Mean nearest-neighbour distance and density of states near the Fermi level for crystals that contain boron

The values in the table are not measured but calculated: mean nearest-neighbour distance and density of states near the Fermi level for 12 crystals that contain boron, obtained with PBE in VASP. Keep in mind that the mean atomic mass needs no calculation of this kind, since the formula alone fixes it.

```
crystal    structure  mean atomic mass (u)  mean nearest-neighbour distance (Å)  DOS within 0.2 eV of the Fermi level (states/eV per atom)
LiB         P6_3/mmc                  8.88                                1.935                                                       0.14
MnAl2B6         R-3m                 19.31                                1.913                                                       0.34
ScCrB4          Pmmm                 23.37                                1.938                                                       0.23
LiZnB2         P-6m2                 23.48                                1.922                                                       0.15
CrCoNi2B4         Pm                 33.94                                1.964                                                       0.51
NiB             Pnma                 34.75                                1.954                                                       0.41
MoB2        P6_3/mmc                 39.19                                1.938                                                       0.21
BSbP2           P3m1                 48.63                                2.165                                                       0.35
ZrHf2BC2        P3m1                 80.51                                2.342                                                       0.24
Nb4BPTe2       P-3m1                 83.58                                2.518                                                       0.58
HfB        rock salt                 94.65                                2.418                                                       0.55
Pt2B        P6_3/mmc                133.66                                2.197                                                       0.58
```

On the whole, a higher mean atomic mass goes with a larger mean nearest-neighbour distance in this table. Check MoB2 and CrCoNi2B4 for yourself. MoB2 has the higher mean atomic mass (39.19 u, against 33.94 u for CrCoNi2B4), yet its mean nearest-neighbour distance (1.938 Å) is smaller than that of CrCoNi2B4 (1.964 Å). Likewise, Pt2B and Nb4BPTe2 do not follow the tendency. For Pt2B we find a mean atomic mass of 133.66 u and a mean nearest-neighbour distance of 2.197 Å, for Nb4BPTe2 a mean atomic mass of 83.58 u and a mean nearest-neighbour distance of 2.518 Å. So Pt2B has the higher mean atomic mass, while its mean nearest-neighbour distance is smaller. Looking down the mean nearest-neighbour distance column, the largest value belongs to Nb4BPTe2 (2.518 Å) and the smallest to MnAl2B6 (1.913 Å).

It is worth remembering that calculations like these do not show which of the crystals can be made. Some exist only on paper.